### Data for films that contain germanium: calculated ionisation energy and electron affinity

The following data cover 13 films that contain germanium. For each, the table gives the ionisation energy and electron affinity, calculated with LDA in VASP 6.6.1. All structures were first relaxed with r2SCAN. Only then were the listed properties calculated, with a different method.

<table>
<tr><th>crystal</th><th>crystal structure</th><th>film</th><th>ionisation energy (eV)</th><th>electron affinity (eV)</th></tr>
<tr><td>GeSiC2(100)</td><td>P-4m2</td><td>7.9 Å, H-capped</td><td>4.9</td><td>2.8</td></tr>
<tr><td>CaSiGe(11-20)</td><td>R3m</td><td>9.7 Å</td><td>3.4</td><td>3.4</td></tr>
<tr><td>SiGe2(101)</td><td>I4_1/amd</td><td>11.6 Å, H-capped</td><td>4.5</td><td>3.6</td></tr>
<tr><td>SiGe(110)</td><td>zinc blende</td><td>11.7 Å, H-capped</td><td>4.6</td><td>3.7</td></tr>
<tr><td>SiGe3(100)</td><td>C2/m</td><td>19.5 Å, H-capped</td><td>4.5</td><td>3.9</td></tr>
<tr><td>GeSn(10-10)</td><td>wurtzite</td><td>11.2 Å, H-capped</td><td>4.5</td><td>4.2</td></tr>
<tr><td>HfNiGe(110)</td><td>half-Heusler</td><td>12.3 Å</td><td>4.3</td><td>4.3</td></tr>
<tr><td>Ge2TeSe(010)</td><td>Cm</td><td>8.1 Å</td><td>5.1</td><td>4.4</td></tr>
<tr><td>CdGeAs2(110)</td><td>I-42d</td><td>8.4 Å</td><td>5.2</td><td>4.6</td></tr>
<tr><td>Si3Ge4C(11-20)</td><td>P3m1</td><td>7.5 Å</td><td>4.8</td><td>4.7</td></tr>
<tr><td>Al4GeO8(001)</td><td>C2/m</td><td>15.1 Å</td><td>6.9</td><td>4.8</td></tr>
<tr><td>Cu2GeSe3(010)</td><td>Cc</td><td>17.9 Å</td><td>5.0</td><td>4.9</td></tr>
<tr><td>GeO2(001)</td><td>P4_12_12</td><td>7.2 Å</td><td>8.2</td><td>6.1</td></tr>
</table>

The electron affinity ranges from 2.8 eV for GeSiC2(100) to 6.1 eV for GeO2(001). Broadly, the electron affinity follows the ionisation energy: a higher ionisation energy mostly goes with a larger electron affinity. One exception is GeSiC2(100). Its ionisation energy is higher than that of HfNiGe(110) (4.9 eV against 4.3 eV), yet its electron affinity is smaller (2.8 eV against 4.3 eV). A mean electron affinity of 3.7 eV is found for the 6 crystals that contain silicon, against 4.8 eV for all other crystals in the table.